For 12 films with (010) faces that contain oxygen, the minimum direct gap and electron affinity were calculated with LDA using CP2K, and the results are collected in the following table. Prior to the calculations reported here, each structure was relaxed with PBE.

```
crystal           crystal structure                     film  minimum direct gap (eV)  electron affinity (eV)
SnSiO4(010)                    Cmmm                    9.8 Å                    1.081                   6.424
SiO2(010)                    Pna2_1                   10.7 Å                    4.353                   4.083
ZrO2(010)                    P2_1/c                    5.2 Å                    2.293                   1.938
Mg3Zn4Cd2O9(010)                  –  15 Å, Cd at the surface                    0.814                   4.971
LaYO3(010)                   P2_1/m                    3.8 Å                    3.394                   1.817
MgCd3O4(010)                     Cm                    8.9 Å                    0.852                   5.275
ScHO2(010)                     Pnma                    8.1 Å                    3.876                   2.116
Ge2N2O(010)                  Cmc2_1                    8.8 Å                    1.625                   5.209
MgZnO2(010)                  Pmc2_1                   17.0 Å                    1.850                   4.890
LaBO3(010)                   P2_1/m                   10.3 Å                    3.818                   2.792
TiSiO4(010)                    Cmmm                   12.7 Å                    0.969                   7.156
MgZn2O3(010)                      –  15 Å, Zn at the surface                    1.455                   5.071
```

Of all the entries, SiO2(010) reaches the largest minimum direct gap and Mg3Zn4Cd2O9(010) the smallest minimum direct gap, at 4.353 eV and 0.814 eV respectively. Where the electron affinity is larger, the minimum direct gap is mostly smaller. SnSiO4(010) and Mg3Zn4Cd2O9(010) run against this tendency: the electron affinity of SnSiO4(010) is larger (6.424 eV against 4.971 eV), yet its minimum direct gap is larger (1.081 eV against 0.814 eV). Likewise, SiO2(010) has a larger electron affinity than ZrO2(010) (4.083 eV versus 1.938 eV), while its minimum direct gap is larger, with 4.353 eV for SiO2(010) against 2.293 eV for ZrO2(010). Averaged over the 4 crystals that contain magnesium, the minimum direct gap is 1.243 eV. For the remaining crystals the mean is 2.676 eV.